**A table of Poisson's ratio, Young's modulus and minimum optical phonon frequency for crystals of space group P-6m2 that contain fluorine**

Here we look at 6 crystals of space group P-6m2 that contain fluorine. For each one, the table gives the Poisson's ratio, Young's modulus and minimum optical phonon frequency, calculated with PET-MAD-S 1.6 using UPET.

```
crystal	Poisson's ratio	Young's modulus (GPa)	min. optical phonon at Γ (cm⁻¹)
ScZn2Te3F	0.391	45	42.14
ScZn2Se3F	0.393	58	54.29
ZnCdPF	0.327	77	56.09
ScZn2S3F	0.442	38	59.32
HfGaN2F	0.400	112	121.78
HfAlN2F	0.338	187	156.70
```

Of all the crystals in the table, HfAlN2F has the highest Young's modulus, at 187 GPa, and ScZn2S3F has the lowest Young's modulus, at 38 GPa. There is a tendency in the table: where the Young's modulus is higher, the minimum optical phonon frequency is usually higher as well. It is a tendency, not a strict law, so some crystals may not follow it. One exception is given by ScZn2Se3F and ScZn2S3F, with values of Young's modulus of 58 GPa and 38 GPa and values of minimum optical phonon frequency of 54.29 cm⁻¹ and 59.32 cm⁻¹. Here the crystal with the higher Young's modulus, ScZn2Se3F, has the lower minimum optical phonon frequency. Look at the series ScZn2S3F 38 GPa, ScZn2Se3F 58 GPa, ScZn2Te3F 45 GPa. The crystals share all elements but one, and that one moves down a group. The Young's modulus changes along the way, but not always in the same direction.